## Films with (110) faces: surface energy and maximum atomic spin moment

This table holds calculated surface energy and maximum atomic spin moment for 10 films with (110) faces. The method is PBE, and the program is FLEUR.

\begin{tabular}{lrrrr}
\hline
crystal & crystal structure & film & surface energy (J/m²) & max. spin moment of an atom (μB) \\
\hline
Fe(110) & bcc & 10.0 Å & 2.53 & 2.6 \\
FeNi(110) & P4/mmm & 5.3 Å & 2.36 & 3.0 \\
Mn2RuSi(110) & F-43m & 4.1 Å & 2.33 & 3.8 \\
FeCo(110) & CsCl type & 12.1 Å & 2.30 & 2.9 \\
FeNi2(110) & I4/mmm & 8.9 Å & 2.29 & 3.0 \\
TiMnCo2(110) & Heusler & 4.1 Å & 2.20 & 3.1 \\
AlFe3(110) & Fm-3m & 8.1 Å & 2.16 & 2.5 \\
AlFe(110) & CsCl type & 16.3 Å & 1.93 & 2.0 \\
FeRh(110) & CsCl type & 12.8 Å & 1.91 & 3.3 \\
GdZn(110) & CsCl type & 7.7 Å & 0.95 & 7.1 \\
\hline
\end{tabular}

No clear link between maximum atomic spin moment and surface energy appears here. Of all entries, GdZn(110) has the largest maximum atomic spin moment (7.1 μB) and AlFe(110) the smallest (2.0 μB).